## Crystals that contain fluorine: calculated mean nearest-neighbour distance, formation energy and band gap

Calculated values of the mean nearest-neighbour distance, formation energy and band gap for 12 crystals that contain fluorine are summarized below. The calculations used PBEsol as implemented in VASP.

\begin{tabular}{lrrrr}
\hline
crystal & structure & mean nearest-neighbour distance (Å) & formation energy (eV/atom) & band gap (eV) \\
\hline
Ag5Br4F & I4/mmm & 2.56 & -0.438 & 0.0 \\
Co2NF & P-4m2 & 1.84 & -0.456 & 0.0 \\
Zr4H3F & I-42m & 2.03 & -0.858 & 0.0 \\
Mo2Sn2N5F5 & Pm & 1.93 & -0.946 & 0.2 \\
LiAg2F6 & P321 & 1.97 & -1.472 & 0.0 \\
K2AgPdF6 & Fm-3m & 2.27 & -1.883 & 0.0 \\
LiAgF2 & P6\_3/mmc & 2.13 & -1.926 & 1.6 \\
ScBSF4 & F-43m & 1.81 & -2.297 & 1.9 \\
LaTeF & P4/nmm & 2.81 & -2.733 & 0.4 \\
CaPb3F8 & Pm-3m & 2.44 & -2.751 & 4.4 \\
Al2TlAgF8 & I4/mmm & 1.97 & -2.792 & 3.0 \\
TiVF6 & Fm-3m & 1.91 & -3.152 & 0.3 \\
\hline
\end{tabular}

- The formation energy and the band gap broadly move in opposite directions: a higher formation energy usually goes with a smaller band gap.
- An example that departs from the trend is ScBSF4. Its formation energy of −2.297 eV/atom lies above the −3.152 eV/atom of TiVF6, yet its band gap is larger: 1.9 eV against 0.3 eV.
- Although the formation energy of LaTeF (−2.733 eV/atom) is close to that of CaPb3F8 (−2.751 eV/atom), their band gaps differ clearly, at 0.4 eV and 4.4 eV.